Using PBEsol in VASP, we computed the effective hole mass and effective electron mass of 8 crystals that contain arsenic. The table summarizes what came out. The structures used here were first relaxed with LDA. The tabulated values were then calculated on those fixed structures.

| crystal | structure | hole mass (mₑ) | electron mass (mₑ) |
|---|---|---|---|
| Al4GaIn3As8 | Amm2 | 0.14 | 0.073 |
| AlGaInAs3 | P3m1 | 0.08 | 0.036 |
| AlGa4In3As8 | Pm | 0.06 | 0.026 |
| Al3Ga2In3As8 | Pm | 0.12 | 0.056 |
| Al4AsP3 | Amm2 | 0.31 | 0.295 |
| Al2AsP | R3m | 0.29 | 0.308 |
| Al2SbAs | R3m | 0.21 | 0.111 |
| Ga4AsP3 | Amm2 | 0.19 | 0.335 |

Sorting by effective hole mass and by effective electron mass gives broadly similar orders, since crystals with a larger effective hole mass tend to have a larger effective electron mass. When Al4AsP3 and Ga4AsP3 are compared, the tendency is reversed: Al4AsP3 has the larger effective hole mass, 0.31 mₑ against 0.19 mₑ, yet its effective electron mass is smaller, 0.295 mₑ against 0.335 mₑ. The calculations cover structures regardless of whether they can be made. Some of these crystals exist only on paper.